Calculated band gaps of crystals of space group I-42m

For 7 crystals of space group I-42m, the band gaps were computed with r2SCAN+D3(BJ) using VASP, and the results are collected in the following table. Prior to these calculations, the structures had been relaxed using PBEsol. Mean atomic masses were derived from the formulas and are not outputs of the calculations.

\begin{tabular}{lrr}
\hline
crystal & mean atomic mass (u) & band gap (eV) \\
\hline
CdCu2SiTe4 & 97.25 & 0.73 \\
CaCu2SiTe4 & 88.21 & 1.05 \\
Cu2HgSiTe4 & 108.27 & 0.29 \\
CsAg2SbTe4 & 122.60 & 0.00 \\
ZnCu2SiTe4 & 91.37 & 0.49 \\
In2Ag7Au5Sn2 & 137.94 & 0.00 \\
KAg2SbTe4 & 110.87 & 0.37 \\
\hline
\end{tabular}

An inverse relation between band gap and mean atomic mass is observed: a larger band gap mostly goes with a lower mean atomic mass. A counterexample is CdCu2SiTe4, whose band gap (0.73 eV) is larger than that of ZnCu2SiTe4 (0.49 eV) but whose mean atomic mass (97.25 u) is higher than the value for ZnCu2SiTe4 (91.37 u). The 4 crystals that contain silicon have a mean band gap of 0.64 eV, against 0.12 eV for the rest.